**Sheets that contain tellurium: ionisation energy and electron affinity**

The table lists ionisation energy and electron affinity for 17 sheets that contain tellurium. All values were calculated with HSE06 in VASP. Geometries were not relaxed here. They were taken from a relaxation with PBE+D3(BJ).

| crystal | form | ionisation energy (eV) | electron affinity (eV) |
|---|---|---|---|
| Ga5InTe6 | 2 layers | 5.3 | 3.451 |
| GaTe | single layer | 5.7 | 3.510 |
| InCuTe2 | 3 layers | 4.8 | 3.762 |
| InTe | 3 layers | 5.2 | 3.946 |
| ZnPTe3 | single layer | 5.3 | 4.072 |
| BiSbTe2Se | single layer | 5.4 | 4.227 |
| BiSbTe3 | 2 layers | 5.0 | 4.248 |
| CrSiTe3 | 2 layers | 5.3 | 4.249 |
| CrGeTe3 | 2 layers | 5.2 | 4.290 |
| Sb2Te3 | 3 layers | 4.7 | 4.310 |
| Bi2Te3 | parallel, Te over a deeper Te | 5.2 | 4.325 |
| Bi4Te5Se | single layer | 5.7 | 4.333 |
| Bi3SbTe6 | 2 layers | 5.1 | 4.337 |
| Bi2Sb2Te5Se | 2 layers | 5.0 | 4.383 |
| Sc2Te3 | single layer | 5.6 | 4.497 |
| Sb4Te3Se3 | 2 layers | 5.1 | 4.527 |
| InSbTe2Se | single layer | 5.8 | 4.750 |

There is no clear link between ionisation energy and electron affinity here. The mean electron affinity is 4.444 eV over the 5 crystals that contain selenium. Over the others it is 4.083 eV. Electron affinity ranges from 3.451 eV for Ga5InTe6 to 4.750 eV for InSbTe2Se.